**Maximum zone-centre phonon frequency without LO shift, minimum optical phonon frequency and lattice parameter a of crystals of space group P-43m that contain selenium**

For 6 crystals of space group P-43m that contain selenium, the maximum zone-centre phonon frequency without LO shift, minimum optical phonon frequency and lattice parameter a given below were calculated with PBEsol+D3 using SIESTA.

| crystal | max. phonon at Γ, no LO shift (cm⁻¹) | min. optical phonon at Γ (cm⁻¹) | a (Å) |
|---|---|---|---|
| Mg4TeSe3 | 333 | 68.00 | 6.043 |
| Na3LuCdSe4 | 272 | −32.79 | 6.260 |
| Zn4TeSe3 | 233 | 47.78 | 5.737 |
| BaNa3LuSe4 | 232 | 20.46 | 6.567 |
| Cd4TeSe3 | 199 | 29.88 | 6.141 |
| Hg4TeSe3 | 186 | −27.04 | 6.179 |

The lattice parameter a broadly runs against the minimum optical phonon frequency: crystals whose minimum optical phonon frequency is higher mostly have a smaller lattice parameter a. Although the minimum optical phonon frequency of Mg4TeSe3 is higher than that of Zn4TeSe3 (68.00 cm⁻¹ against 47.78 cm⁻¹), its lattice parameter a is larger (6.043 Å against 5.737 Å). Of the crystals listed, BaNa3LuSe4 has the largest lattice parameter a (6.567 Å) and Zn4TeSe3 the smallest lattice parameter a (5.737 Å). The lattice parameter a increases steadily down the group: Zn4TeSe3 5.737 Å, Cd4TeSe3 6.141 Å, Hg4TeSe3 6.179 Å.

By convention, the table gives imaginary phonon frequencies as negative numbers, and a structure showing one is unstable in this form.